Table of Young's modulus, elastic constant C13 and formation energy for crystals of space group P4/mmm

For 14 crystals of space group P4/mmm, the Young's modulus, elastic constant C13 and formation energy were calculated with PW91 in SIESTA and are given in the table.

| crystal | Young's modulus (GPa) | C13 (GPa) | formation energy (eV/atom) |
|---|---|---|---|
| Al2NiRh | 209.8 | 151.1 | -0.8613 |
| GaH2F | 96.8 | 6.8 | -0.7365 |
| LiLaAg2 | 47.2 | 38.2 | -0.1263 |
| ScH2F | 71.3 | 8.6 | -1.5693 |
| LaZnPt2 | 74.9 | 102.5 | -0.6989 |
| InH2F | 67.5 | 9.2 | -0.6841 |
| Ba2SnPbO6 | 180.9 | 51.5 | -2.0444 |
| Al2NiRu | 263.1 | 122.5 | -0.7100 |
| TaNbC2 | 556.2 | 106.7 | -0.6855 |
| ScInN2 | 278.5 | 116.3 | -0.9652 |
| Sr2NbSnO6 | 181.2 | 49.0 | -2.5934 |
| TaVC2 | 531.5 | 120.4 | -0.5875 |
| Ta2Cu | 140.2 | 138.6 | 0.7012 |
| Sc2PCl3 | 89.2 | 10.7 | -1.6939 |

The highest Young's modulus in the table belongs to TaNbC2 (556.2 GPa), the lowest to LiLaAg2 (47.2 GPa). As a rule, a higher elastic constant C13 goes with a higher Young's modulus, though not in every case. The tendency fails for Al2NiRh and TaNbC2. Although Al2NiRh has the higher elastic constant C13 (151.1 GPa against 106.7 GPa), its Young's modulus is lower (209.8 GPa against 556.2 GPa). Nearly equal elastic constant C13 does not mean nearly equal Young's modulus. For Al2NiRu and TaVC2 the elastic constant C13 is 122.5 GPa and 120.4 GPa, the Young's modulus 263.1 GPa and 531.5 GPa. Mean Young's modulus: 409.3 GPa for the 3 crystals that contain tantalum, 141.9 GPa for the rest.